Screening results: lattice parameter a and density for crystals with the zinc-blende structure

Using GPAW with PBEsol, we computed the lattice parameter a and density for a set of 13 crystals with the zinc-blende structure, listed in the table that follows.

```
crystal  a (Å)  density (g/cm³)
AuBr     6.130              8.0
TlAs     6.221              7.7
LuS      5.889              6.7
NiO      4.407              5.8
InGe     6.102              5.5
AgBr     6.150              5.4
MnAs     5.507              5.2
SnAs     6.330              5.1
GaGe     5.726              5.0
CuF      4.780              5.0
BP       4.523              3.0
CsBr     8.025              2.7
MgS      5.651              2.1
```

The highest density belongs to AuBr and the lowest density to MgS, with 8.0 g/cm³ and 2.1 g/cm³ respectively. There is no clear link between the density and the lattice parameter a in these results.